**Crystals that contain oxygen and their elastic constant C11, elastic constant C44 and effective hole mass**

This table covers 17 crystals that contain oxygen. It shows the elastic constant C11, elastic constant C44 and effective hole mass of each. The values were computed with r2SCAN, using VASP.

| crystal | structure | C11 (GPa) | C44 (GPa) | hole mass (mₑ) |
|---|---|---|---|---|
| SnSiO3 | cubic perovskite | 313 | 214 | 0.411 |
| TaAlPb2O6 | P4/mmm | 377 | 119 | 0.505 |
| ZnO | wurtzite | 196 | 34 | 0.561 |
| LaAlPbO4 | I4mm | 255 | 35 | 0.644 |
| PbSb2O6 | P-31m | 242 | 41 | 0.679 |
| ScAgO2 | R-3m | 216 | 11 | 0.720 |
| LaScO3 | cubic perovskite | 350 | 78 | 0.746 |
| YAlO3 | cubic perovskite | 411 | 165 | 0.752 |
| YBi2ClO4 | P4/mmm | 180 | 23 | 0.963 |
| YBiO3 | P-3m1 | 217 | 56 | 0.978 |
| HfSnO4 | P-42_1m | 276 | 106 | 1.705 |
| SiO2 | P4_12_12 | 56 | 76 | 1.863 |
| MgO | P4_2/mnm | 136 | 49 | 2.000 |
| Sn2SeO3 | R-3m | 142 | 51 | 2.131 |
| SeO3 | R-3c | 289 | 218 | 2.171 |
| Hf2SiGeO8 | I-4m2 | 428 | 105 | 2.618 |
| KClO3 | R3m | 48 | 16 | 2.663 |

The elastic constant C44 mostly grows with the elastic constant C11. A few crystals may break this pattern. Compare LaAlPbO4 with SiO2. The elastic constant C11 is higher for LaAlPbO4, at 255 GPa against 56 GPa. The elastic constant C44 of LaAlPbO4, 35 GPa, is nevertheless lower than that of SiO2, 76 GPa. Of all crystals here, SeO3 has the highest elastic constant C44. Its value is 218 GPa. The lowest elastic constant C44 is that of ScAgO2, at 11 GPa. Split the table by whether the crystals contain silicon. The 3 that do have a mean elastic constant C44 of 132 GPa. The rest have 72 GPa. These results do not tell us whether every crystal here can be made. Some of them exist only on paper.